The table lists the elastic constant C11, elastic constant C33 and lattice parameter c of 7 crystals with the rutile structure. All values were calculated with PET-OMat-S in UPET 0.3.1.

<table>
<tr><th>crystal</th><th>C11 (GPa)</th><th>C33 (GPa)</th><th>c (Å)</th></tr>
<tr><td>SiO2</td><td>371.6</td><td>687.71</td><td>2.6899</td></tr>
<tr><td>RuO2</td><td>304.6</td><td>552.52</td><td>3.1394</td></tr>
<tr><td>TiO2</td><td>262.3</td><td>466.64</td><td>2.9669</td></tr>
<tr><td>HfO2</td><td>260.7</td><td>464.89</td><td>3.2228</td></tr>
<tr><td>ZrO2</td><td>230.5</td><td>428.91</td><td>3.2652</td></tr>
<tr><td>NbO2</td><td>316.3</td><td>332.71</td><td>2.9512</td></tr>
<tr><td>MgH2</td><td>71.1</td><td>129.42</td><td>3.0183</td></tr>
</table>

The highest elastic constant C11 belongs to SiO2, with 371.6 GPa. The lowest elastic constant C11 belongs to MgH2, with 71.1 GPa. Crystals with a higher elastic constant C11 mostly have a smaller lattice parameter c. This is a trend, not a strict rule. Compare HfO2 with MgH2. The elastic constant C11 is higher for HfO2 (260.7 GPa) than for MgH2 (71.1 GPa). But the lattice parameter c of HfO2 (3.2228 Å) is larger than that of MgH2 (3.0183 Å).